**The Poisson's ratio and Young's modulus of crystals of space group Amm2**

For 7 crystals of space group Amm2, the Poisson's ratio and Young's modulus were calculated with PET-MAD-S 1.6 using UPET 0.3.1, and the results are given in the following table.

| crystal | Poisson's ratio | Young's modulus (GPa) |
|---|---|---|
| Nb3V2CN4 | 0.1932 | 489.7 |
| Mo2Si3Ge | 0.1415 | 395.0 |
| Hf3Nb5C5N3 | 0.2580 | 376.4 |
| Al2Ga2SbAs3 | 0.2589 | 91.3 |
| AlGa3Sb2As2 | 0.2470 | 86.0 |
| Li3AgPd2H4 | 0.2984 | 64.9 |
| In2Ag7Au2Sn | 0.3982 | 47.1 |

The table showed a tendency for the Poisson's ratio to be lower in crystals where the Young's modulus was higher. One exception was Nb3V2CN4, whose Young's modulus of 489.7 GPa was higher than the 395.0 GPa of Mo2Si3Ge, while its Poisson's ratio, 0.1932, was higher than that of Mo2Si3Ge, 0.1415.